Calculated with SevenNet-0 in SevenNet, the elastic constant C13, elastic constant C33 and lattice parameter a of 11 crystals of space group P3m1 that contain arsenic are collected in the table below.

| crystal | C13 (GPa) | C33 (GPa) | a (Å) |
|---|---|---|---|
| Cd2AsCl | 12.5 | 26.17 | 4.475 |
| GaIn2Sb2As | 29.3 | 61.42 | 4.489 |
| In3TlAs4 | 31.0 | 65.74 | 4.403 |
| In6AsP5 | 34.6 | 85.02 | 4.234 |
| ScGaInAs3 | 35.8 | 85.93 | 4.258 |
| EuZn2AsP | 44.3 | 87.75 | 4.170 |
| Al2SbAs | 38.1 | 109.24 | 4.202 |
| AlGa5As5P | 38.4 | 117.42 | 4.024 |
| GaInBAs3 | 44.2 | 119.95 | 3.898 |
| AlGa2AsP2 | 48.8 | 133.40 | 3.938 |
| AlB3As2N2 | 92.7 | 324.85 | 3.109 |

Lattice parameter a ranges from 3.109 Å for AlB3As2N2 up to 4.489 Å for GaIn2Sb2As. Where lattice parameter a is larger, elastic constant C33 is usually lower.

Compare GaIn2Sb2As with Cd2AsCl. The lattice parameter a of GaIn2Sb2As is larger (4.489 Å against 4.475 Å), yet its elastic constant C33 (61.42 GPa) is higher than that of Cd2AsCl (26.17 GPa). Mean lattice parameter a: 3.818 Å for the 4 crystals that contain aluminium, 4.275 Å for all others.